Comparing crystals of four elements by volume per atom and density

For 10 crystals of four elements, the table gives the volume per atom and density as calculated with PBEsol. The calculations were run in VASP. The mean atomic mass is taken from the formula of each crystal and does not come from the calculations.

| crystal | structure | mean atomic mass (u) | volume per atom (Å³) | density (g/cm³) |
|---|---|---|---|---|
| LaPt2GeSn | Pmm2 | 144.08 | 20.66 | 11.58 |
| Ni4WMo3Se16 | C2 | 82.08 | 18.38 | 7.42 |
| Ag2HgSnTe4 | Fmm2 | 130.68 | 32.90 | 6.60 |
| YGa3InN5 | Imm2 | 48.29 | 11.10 | 7.23 |
| Al4Ni3Cu2Pt | P3m1 | 60.62 | 13.62 | 7.39 |
| TaNb3AsP3 | Pmm2 | 78.44 | 15.91 | 8.19 |
| Mg3Zn3Se5O | R32 | 56.66 | 21.36 | 4.41 |
| Sr2ZrHfP4 | P-1 | 71.11 | 21.80 | 5.42 |
| ScHf4AlN2 | P-6m2 | 101.74 | 16.28 | 10.38 |
| YSc2AlN4 | R3m | 32.73 | 11.23 | 4.84 |

In this table, a higher density mostly goes along with a higher mean atomic mass. This does not hold for TaNb3AsP3 and Ag2HgSnTe4. Although TaNb3AsP3 has the higher density of the two (8.19 g/cm³ against 6.60 g/cm³), its mean atomic mass is lower, at 78.44 u against 130.68 u. The atoms of Ag2HgSnTe4 are heavier than those of TaNb3AsP3, yet Ag2HgSnTe4 is less dense. The reason is the volume per atom, which is 32.90 Å³ for Ag2HgSnTe4 and 15.91 Å³ for TaNb3AsP3. Since density is the mean atomic mass divided by this volume, the extra room outweighs the heavier atoms. At 11.58 g/cm³, the density of LaPt2GeSn is the highest in this set, while Mg3Zn3Se5O has the lowest density, 4.41 g/cm³.